# Films with (001) faces: mean nearest-neighbour distance and work function

Each row is one of 16 films with (001) faces. The columns give mean nearest-neighbour distance and work function. Every value was calculated with PBEsol, using the unnamed code.

```
crystal             crystal structure                    film  mean nearest-neighbour distance (Å)  work function (eV)
TiN(001)                    rock salt                  10.5 Å                                 2.06               2.913
Ti2N(001)                      rutile                   6.0 Å                                 1.97               3.190
BaSi2(001)                     P4_332                  11.7 Å                                 2.67               3.289
Th2CoIr(001)                        –  8 Å, Ir at the surface                                 2.71               3.653
ZrAg(001)                      P4/nmm                   6.5 Å                                 2.86               4.018
AlCo(001)                        C2/m                   3.9 Å                                 2.42               4.351
WSi2(001)                      I4/mmm                   7.8 Å                                 2.55               4.545
RhSb2(001)                     P2_1/c                  12.0 Å                                 2.57               4.550
Ag(001)                           fcc                   4.1 Å                                 2.83               4.577
HoBi(001)                   rock salt                   6.3 Å                                 3.16               4.578
Ni2PdSi3(001)                       –  8 Å, Pd at the surface                                 2.28               4.651
Mg3Cu20Hg2P10(001)                  –  9 Å, Hg at the surface                                 2.30               4.747
WSiAs(001)                          –  8 Å, As at the surface                                 2.62               4.888
SbO2(001)                        C2/c                   6.5 Å                                 1.95               5.100
RuP3(001)                         P-1                   3.6 Å                                 2.23               5.114
Au2Pd(001)                     I4/mmm                   6.0 Å                                 2.78               5.330
```

The work function spans from 2.913 eV for TiN(001) to 5.330 eV for Au2Pd(001). There is no clear pattern between the mean nearest-neighbour distance and the work function in this data.